Below are 14 crystals that contain tungsten. For each one the table gives the basal-plane Drude plasma energy and Fermi velocity, as calculated with PBE in VASP 6.6.1.

\begin{tabular}{lrrr}
\hline
crystal & structure & basal-plane Drude plasma energy (eV) & mean Fermi velocity (×10⁵ m/s) \\
\hline
CrWN2 & P3m1 & 3.20 & 2.69 \\
TiWC & P3m1 & 1.54 & 2.19 \\
NbWCN & P3m1 & 3.82 & 3.81 \\
TiWC & R3m & 2.92 & 2.58 \\
ZrWGe2 & P-6m2 & 4.30 & 3.64 \\
TiPtRuW & P4mm & 4.59 & 3.25 \\
VWPC & R3m & 4.29 & 3.42 \\
TaW & P4/nmm & 7.52 & 6.76 \\
WSiC2 & P-4m2 & 5.77 & 3.91 \\
TaWC & P3m1 & 5.41 & 6.58 \\
ZrWN & P3m1 & 4.68 & 6.07 \\
HfWCN & P3m1 & 4.29 & 3.55 \\
TaWGe & P3m1 & 4.40 & 4.59 \\
ZrWSi2 & P-6m2 & 4.60 & 3.95 \\
\hline
\end{tabular}

The highest Fermi velocity in the table belongs to TaW (6.76 ×10⁵ m/s). The lowest Fermi velocity belongs to TiWC (P3m1) (2.19 ×10⁵ m/s). In most cases, the crystals with a higher Fermi velocity also show a higher basal-plane Drude plasma energy. Exceptions exist. For NbWCN, the Fermi velocity is 3.81 ×10⁵ m/s and the basal-plane Drude plasma energy 3.82 eV, for TiPtRuW they are 3.25 ×10⁵ m/s and 4.59 eV, so the Fermi velocity of NbWCN is higher while its basal-plane Drude plasma energy is lower. The 3 crystals that contain tantalum have a mean Fermi velocity of 5.98 ×10⁵ m/s. The rest average 3.55 ×10⁵ m/s.

Keep in mind that a calculation like this cannot show whether each crystal can be made. Some are known only on paper.